# Crystals of space group P6/mmm: volume per atom and density

For 13 crystals of space group P6/mmm, we calculated the volume per atom and density with PET-MAD-S 1.6, running UPET. Here is what came out. The mean atomic mass needs no calculation, since the formula fixes it.

| crystal | volume per atom (Å³) | mean atomic mass (u) | density (g/cm³) |
|---|---|---|---|
| CaHg2 | 25.350 | 147 | 9.6 |
| KAu2 | 28.505 | 144 | 8.4 |
| LaPd5 | 18.482 | 112 | 10.0 |
| WSe3 | 31.193 | 105 | 5.6 |
| SrAg5 | 21.594 | 104 | 8.0 |
| KIn9Co2 | 23.378 | 99 | 7.0 |
| LaRu3Si2 | 16.668 | 83 | 8.3 |
| Sc2Hf2Al3 | 19.774 | 75 | 6.3 |
| NaAlAg3 | 19.283 | 75 | 6.4 |
| CaCu5 | 14.727 | 60 | 6.7 |
| WO3 | 14.905 | 58 | 6.5 |
| LaB2 | 13.671 | 54 | 6.5 |
| LiHgC12 | 12.287 | 25 | 3.4 |

At the top end of the volume per atom column is WSe3 (31.193 Å³), and at the bottom end is LiHgC12 (12.287 Å³). On the whole, the volume per atom follows the mean atomic mass upward, although some crystals may not fit the trend. LaPd5 and KIn9Co2 go against this. The mean atomic mass of LaPd5 is higher (112 u versus 99 u), but its volume per atom, 18.482 Å³, is smaller than the 23.378 Å³ of KIn9Co2. The mean atomic mass barely separates WSe3 from SrAg5, at 105 u and 104 u, while the volume per atom does, at 31.193 Å³ and 21.594 Å³.